Computed values for crystals that contain chromium: net spin moments per atom

The net spin moments per atom of 16 crystals that contain chromium are shown below. They were computed with VASP at the r2SCAN level. The calculations used structures relaxed beforehand with PBE+U. The column for mean atomic mass is taken from the formula of each crystal. It is not a calculated result.

| crystal | structure | net moment per atom (μB) | mean atomic mass (u) |
|---|---|---|---|
| LiCrAsO4 | Pnma | 0.00 | 28.26 |
| CsKCrO3 | Cmce | 0.00 | 45.33 |
| ScCr2Mo4O17 | P-3m1 | 0.00 | 33.53 |
| Sr5Cr2BiO10 | I4/mmm | 0.00 | 50.61 |
| Li4Cr3FeO8 | C2 | 0.12 | 22.97 |
| Na4CrFe3O8 | P-1 | 0.12 | 27.47 |
| RbCrMo2O8 | P-3 | 0.25 | 38.11 |
| CrGePbO5 | C2/c | 0.25 | 51.48 |
| Li2CrBeO4 | C222_1 | 0.25 | 17.36 |
| Ba2CrSeO6 | Fm-3m | 0.37 | 50.16 |
| MgCr8Fe3O16 | P-4m2 | 0.43 | 30.85 |
| Cr2Ni3O8 | Cmce | 0.49 | 31.39 |
| Cr2NiPtO6 | Cmmm | 0.62 | 45.38 |
| NbCr3Ag2O8 | R-3m | 0.64 | 42.33 |
| BaCr3O6 | C2/m | 0.80 | 38.93 |
| MnCr3Ag4O8 | C2/m | 0.81 | 48.15 |

These crystals show no clear trend in the net spin moment per atom with the mean atomic mass. The mean atomic mass is almost equal for CsKCrO3 (45.33 u) and Cr2NiPtO6 (45.38 u). The net spin moment per atom is not: 0.00 μB against 0.62 μB.